The table lists the formation energy, band gap and mean nearest-neighbour distance of 10 crystals that contain aluminium, calculated with r2SCAN+D3(BJ) in VASP 6.6.1.

\begin{tabular}{lrrrr}
\hline
crystal & structure & formation energy (eV/atom) & band gap (eV) & mean nearest-neighbour distance (Å) \\
\hline
Al3B5As8 & P3m1 & 0.18 & 0.00 & 2.12 \\
AlB3SbN3 & Pmm2 & -0.06 & 0.00 & 1.58 \\
Al3Sb2As & I-4m2 & -0.31 & 1.32 & 2.57 \\
AlGa2B3N6 & P3m1 & -0.38 & 0.00 & 1.76 \\
Al2B2P3N & Fmm2 & -0.40 & 0.35 & 1.87 \\
AlPSe4 & I222 & -0.46 & 1.61 & 2.25 \\
Al2AsP & R3m & -0.66 & 1.69 & 2.38 \\
Al2Ga6TeSe7 & P3m1 & -0.67 & 0.84 & 2.46 \\
ScAlSe3 & P3m1 & -1.47 & 1.77 & 2.46 \\
AlAgO2 & P4/mmm & -1.59 & 0.00 & 2.00 \\
\hline
\end{tabular}

For the 4 crystals that contain boron, the mean band gap comes to 0.09 eV. For the others it comes to 1.21 eV. In most cases, a crystal with a larger mean nearest-neighbour distance also has a larger band gap. Al3B5As8 runs against this: its mean nearest-neighbour distance is larger than that of Al2B2P3N (2.12 Å against 1.87 Å), yet its band gap is smaller (0.00 eV against 0.35 eV). A further exception: Al3Sb2As has a larger mean nearest-neighbour distance than Al2AsP (2.57 Å against 2.38 Å), while the band gap of Al3Sb2As (1.32 eV) is smaller than that of Al2AsP (1.69 eV).